The table below lists the elastic constant C33, minimum optical phonon frequency and shear modulus of 10 crystals that contain boron, all calculated with PET-OMat-S in UPET.

| crystal | C33 (GPa) | min. optical phonon at Γ (cm⁻¹) | shear modulus (GPa) |
|---|---|---|---|
| GaB3SbN3 (R3m) | 49.14 | 184.27 | 36.46 |
| VSnBC (P3m1) | 87.57 | 66.42 | 32.08 |
| CaZrNi6B (P4mm) | 170.02 | 106.05 | 41.91 |
| LaMgBN (P4/nmm) | 185.90 | 85.76 | 45.53 |
| BaPt2B2 (I4/mmm) | 193.56 | 63.53 | 53.88 |
| ScFe3B2 (P6/mmm) | 211.47 | 159.93 | 75.68 |
| TiCrB (P-62m) | 303.89 | 182.58 | 120.13 |
| Mg2CrB6 (P6/mmm) | 306.07 | 139.83 | 136.95 |
| CoRuB2 (I-4m2) | 312.18 | 93.28 | 84.02 |
| ReBC (P6_3mc) | 812.40 | 77.38 | 176.53 |

In this set, no crystal exceeds ReBC in elastic constant C33 (812.40 GPa), and none falls below GaB3SbN3 (49.14 GPa). There is a general tendency for the elastic constant C33 to be higher where the shear modulus is higher. Compare GaB3SbN3 with VSnBC. Although GaB3SbN3 has the higher shear modulus (36.46 GPa versus 32.08 GPa), its elastic constant C33 of 49.14 GPa is lower than that of VSnBC, which is 87.57 GPa.